Computed Fermi velocity, formation energy and density of states near the Fermi level for crystals that contain magnesium

Calculations with PBE, carried out in Quantum ESPRESSO 7.5, provided the Fermi velocity, formation energy and density of states near the Fermi level of the 12 crystals that contain magnesium given in the table. Unlike the other columns, the mean atomic mass is not obtained from the calculations but from the formula of each crystal.

| crystal | mean Fermi velocity (×10⁵ m/s) | formation energy (eV/atom) | DOS within 0.2 eV of the Fermi level (states/eV per atom) | mean atomic mass (u) |
|---|---|---|---|---|
| MgPtO2 (R-3m) | 2.633 | -1.42 | 0.915 | 63 |
| MgOsP2 (R3m) | 3.165 | 0.00 | 0.914 | 69 |
| MgHf (WC type) | 3.654 | 0.15 | 0.732 | 101 |
| MgRhAs2 (R3m) | 4.588 | -0.08 | 0.578 | 69 |
| Mg2Cd (antifluorite) | 9.337 | 0.03 | 0.499 | 54 |
| LaMgHg2 (Heusler) | 7.214 | -0.50 | 0.492 | 141 |
| MgIn3 (I4/mmm) | 12.207 | -0.04 | 0.438 | 92 |
| MgCuSn (half-Heusler) | 9.747 | -0.18 | 0.352 | 69 |
| Mg2Zn (I4/mmm) | 11.869 | -0.05 | 0.333 | 38 |
| MgPb (R-3m) | 11.619 | -0.06 | 0.319 | 116 |
| MgZn (C2/m) | 11.061 | -0.06 | 0.318 | 45 |
| MgHg2 (I4/mmm) | 10.228 | -0.13 | 0.283 | 142 |

- In general, a higher density of states near the Fermi level is accompanied by a lower Fermi velocity.
- This trend is not followed by MgIn3 and MgHg2. For MgIn3, the density of states near the Fermi level is 0.438 states/eV per atom and the Fermi velocity is 12.207 ×10⁵ m/s, while for MgHg2 they are 0.283 states/eV per atom and 10.228 ×10⁵ m/s. Thus the density of states near the Fermi level of MgIn3 is higher, but its Fermi velocity is higher.
- A further exception is found for Mg2Zn and MgZn: Mg2Zn has the higher density of states near the Fermi level of the two (0.333 states/eV per atom against 0.318 states/eV per atom), yet its Fermi velocity (11.869 ×10⁵ m/s) is higher than that of MgZn (11.061 ×10⁵ m/s).
- With 0.915 states/eV per atom, MgPtO2 has the highest density of states near the Fermi level of all crystals in the table, whereas the density of states near the Fermi level of MgHg2 is lowest, at 0.283 states/eV per atom.